I calculated the surface energy, work function and density of states near the Fermi level for 12 films with (10-10) faces with PBEsol, using VASP, and list the results below.

<table>
<tr><th>crystal</th><th>crystal structure</th><th>film</th><th>surface energy (J/m²)</th><th>work function (eV)</th><th>DOS within 0.2 eV of the Fermi level (states/eV per atom)</th></tr>
<tr><td>Ti2Ga(10-10)</td><td>P6_3/mmc</td><td>3.9 Å</td><td>2.313</td><td>4.03</td><td>2.1</td></tr>
<tr><td>PtRh(10-10)</td><td>R-3m</td><td>6.3 Å</td><td>2.392</td><td>5.34</td><td>1.8</td></tr>
<tr><td>Sc(10-10)</td><td>hcp</td><td>5.7 Å</td><td>1.241</td><td>3.50</td><td>1.6</td></tr>
<tr><td>CoNi(10-10)</td><td>R-3m</td><td>5.6 Å</td><td>2.801</td><td>4.81</td><td>1.4</td></tr>
<tr><td>FeSe(10-10)</td><td>NiAs type</td><td>12.9 Å</td><td>0.816</td><td>4.99</td><td>1.1</td></tr>
<tr><td>HfAl2(10-10)</td><td>P6_3/mmc</td><td>4.5 Å</td><td>1.845</td><td>3.94</td><td>0.8</td></tr>
<tr><td>VMoC2(10-10)</td><td>R-3m</td><td>5.2 Å</td><td>2.999</td><td>4.44</td><td>0.6</td></tr>
<tr><td>HfReSi(10-10)</td><td>P-62m</td><td>12.0 Å</td><td>3.091</td><td>4.30</td><td>0.5</td></tr>
<tr><td>In(10-10)</td><td>P6_3/mmc</td><td>5.7 Å</td><td>0.426</td><td>4.13</td><td>0.5</td></tr>
<tr><td>ZrTi2N3(10-10)</td><td>P-3m1</td><td>10.6 Å</td><td>2.886</td><td>4.00</td><td>0.5</td></tr>
<tr><td>AlAg(10-10)</td><td>R-3m</td><td>5.9 Å</td><td>1.000</td><td>4.35</td><td>0.4</td></tr>
<tr><td>ZrHf2CN2(10-10)</td><td>P-3m1</td><td>8.4 Å</td><td>3.089</td><td>3.85</td><td>0.3</td></tr>
</table>

The work function ranges from 3.50 eV for Sc(10-10) to 5.34 eV for PtRh(10-10). There is no evident tendency linking density of states near the Fermi level and work function among these entries.